# Formation energy, Fermi velocity and mean nearest-neighbour distance for a set of crystals of space group P3m1

We calculated the formation energy, Fermi velocity and mean nearest-neighbour distance for 11 crystals of space group P3m1 using PBEsol in VASP, and the results are gathered in the table. No calculation is behind the mean atomic mass. It is fixed by the composition given in the formula.

| crystal | mean atomic mass (u) | formation energy (eV/atom) | mean Fermi velocity (×10⁵ m/s) | mean nearest-neighbour distance (Å) |
|---|---|---|---|---|
| GaAuTeSe | 118.3 | -0.15 | 2.94 | 2.51 |
| CoCuPt | 105.9 | 0.04 | 3.69 | 2.53 |
| Ni2PI | 68.8 | -0.08 | 2.60 | 2.23 |
| NbCo2Cu | 68.6 | 0.23 | 3.07 | 2.48 |
| SrGeP2 | 55.5 | -0.11 | 1.90 | 2.43 |
| AlCoAu | 94.3 | -0.06 | 3.27 | 2.50 |
| LiNiSeS | 44.2 | -0.65 | 3.68 | 2.38 |
| ZnCdNF | 52.7 | -0.59 | 2.93 | 2.09 |
| HfTaC | 123.8 | -0.64 | 3.03 | 2.21 |
| InAu2Sn | 156.9 | -0.04 | 10.03 | 2.76 |
| MgSiBi2 | 117.6 | 0.27 | 3.56 | 2.70 |

The mean nearest-neighbour distance mostly follows the Fermi velocity. Crystals whose Fermi velocity is higher generally show a larger mean nearest-neighbour distance. LiNiSeS runs against this trend. Its Fermi velocity is higher than that of GaAuTeSe (3.68 ×10⁵ m/s against 2.94 ×10⁵ m/s), yet its mean nearest-neighbour distance is smaller (2.38 Å against 2.51 Å). Of all entries, InAu2Sn has the highest Fermi velocity (10.03 ×10⁵ m/s) and SrGeP2 has the lowest Fermi velocity (1.90 ×10⁵ m/s).